**Computed maximum gap near the Fermi level and maximum shift of a host atom across point defects in crystals that contain germanium**

The table below lists maximum gap near the Fermi level and maximum shift of a host atom for 12 point defects in crystals that contain germanium, all calculated at the PBEsol level with VASP 6.6.1.

| crystal | crystal structure | defect | max. gap near the Fermi level (eV) | max. shift of a host atom (Å) |
|---|---|---|---|---|
| ZrHfGe2O8 | I-4 | Ge vacancy (site 2 of 2), cell of 23 atoms | 3.440 | 0.19 |
| Mg2SiGeN4 | Pc | Mg vacancy (site 1 of 2), cell of 31 atoms | 2.886 | 0.25 |
| MgGeO3 | C2/m | O vacancy (next to 3 Ge and 1 Mg), cell of 29 atoms | 2.632 | 1.14 |
| Si2GeN4 | Pm | Si vacancy (site 4 of 4), cell of 27 atoms | 2.623 | 0.20 |
| ZrHf2GeO8 | P2/m | Zr-on-Hf antisite, cell of 24 atoms | 2.523 | 0.02 |
| Si2GeSnO8 | Pmmm | Ge-on-Si antisite (site 2 of 2), cell of 36 atoms | 2.154 | 0.09 |
| Si3Ge3N8 | P-6 | Si-on-N antisite (next to 2 Ge and 1 Si), cell of 28 atoms | 2.058 | 0.25 |
| Zr2SiGeO8 | I-4 | O vacancy (next to 1 Si), cell of 23 atoms | 2.048 | 0.20 |
| GeO2 | P4_2/mnm | O interstitial, cell of 25 atoms | 1.650 | 0.82 |
| Hf5GeN8 | Pm | N vacancy (site 8 of 8), cell of 27 atoms | 0.731 | 0.13 |
| GeSn3O8 | Pmmm | O vacancy (site 3 of 4), cell of 23 atoms | 0.673 | 0.32 |
| MgGeCS | Pmm2 | S-on-Ge antisite, cell of 32 atoms | 0.472 | 0.38 |

No clear connection between maximum gap near the Fermi level and maximum shift of a host atom appears in these results. Averaged over the 3 crystals that contain zirconium, the maximum gap near the Fermi level is 2.670 eV, compared with 1.764 eV for all others. With almost equal maximum gaps near the Fermi level, 2.632 eV for the O vacancy in MgGeO3 and 2.623 eV for the Si vacancy in Si2GeN4, the two still differ in maximum shift of a host atom: 1.14 Å against 0.20 Å.